We calculated the density of states near the Fermi level and net spin moment per atom of 11 films that contain vanadium with LDA as implemented in VASP, and the values are collected in the table. Prior to these calculations, the structures were relaxed with PBEsol.

```
crystal         crystal structure                    film  DOS within 0.2 eV of the Fermi level (states/eV per atom)  net moment per atom (μB)
VO2(100)                   rutile                  11.3 Å                                                       0.65                      0.22
VMo2Si5Ge(010)                 Cm                   9.0 Å                                                       0.68                      0.02
V2C(11-20)              CdI2 type                   7.2 Å                                                       0.77                      0.14
VAl3(100)                  I4/mmm                   7.5 Å                                                       0.78                      0.06
VSi2(0001)                 P6_222                  10.5 Å                                                       0.85                      0.08
VGe2(0001)                 P6_222                  10.9 Å                                                       0.91                      0.16
V2MnFe(110)                P4/mmm                   8.0 Å                                                       0.95                      0.00
Ti4VSi3(001)                    –  10 Å, V at the surface                                                       1.00                      0.07
VCo2Sn(110)               Heusler                   8.4 Å                                                       1.08                      0.19
VFe(110)                CsCl type                   8.0 Å                                                       1.17                      0.04
VPt3(100)                  I4/mmm                   7.7 Å                                                       1.23                      0.06
```

A comparison of the net spin moment per atom with the density of states near the Fermi level revealed no systematic connection for these crystals. With 1.23 states/eV per atom, VPt3(100) showed the highest density of states near the Fermi level of all entries. At the other end, the density of states near the Fermi level of VO2(100) was 0.65 states/eV per atom.